We calculated the mean nearest-neighbour distance and density of states near the Fermi level of 12 films that contain zirconium with PBEsol in VASP 6.6.1 and give the results in the table.

```
crystal            crystal structure                     film  mean nearest-neighbour distance (Å)  DOS within 0.2 eV of the Fermi level (states/eV per atom)
ZrTaC2(001)                        –   9 Å, Zr at the surface                                2.215                                                        0.2
BaLu2Zr(11-20)                 P-6m2                    3.5 Å                                3.230                                                        2.0
ZrAs(11-20)                 P6_3/mmc                    9.5 Å                                2.614                                                        0.6
ZrWSi2(010)                   Pmc2_1                    5.0 Å                                2.512                                                        0.5
MgZr3(111)                         –  10 Å, Mg at the surface                                2.999                                                        1.3
Zr3Ga2(100)                   P4/mbm                    7.3 Å                                2.704                                                        1.4
Zr3Hf3SiC2N3(010)                 Cm                    5.0 Å                                2.145                                                        0.4
Zr2Ta3C5(001)                      –  11 Å, Zr at the surface                                2.213                                                        0.3
LiZr4CuPt2(110)                    –   9 Å, Li at the surface                                2.818                                                        1.2
Zr2NbN3(10-10)                 P-3m1                    8.3 Å                                2.117                                                        0.6
ZrCdAu(110)                        –  10 Å, Cd at the surface                                2.819                                                        0.9
ZrTiSi4(001)                       –   8 Å, Zr at the surface                                2.549                                                        0.6
```

In most cases a crystal whose mean nearest-neighbour distance is larger than another's also has a density of states near the Fermi level that is higher. This does not hold for ZrTaC2(001) against Zr2NbN3(10-10). With 2.215 Å its mean nearest-neighbour distance is larger than the 2.117 Å of Zr2NbN3(10-10), but its density of states near the Fermi level is lower: 0.2 states/eV per atom compared with 0.6 states/eV per atom.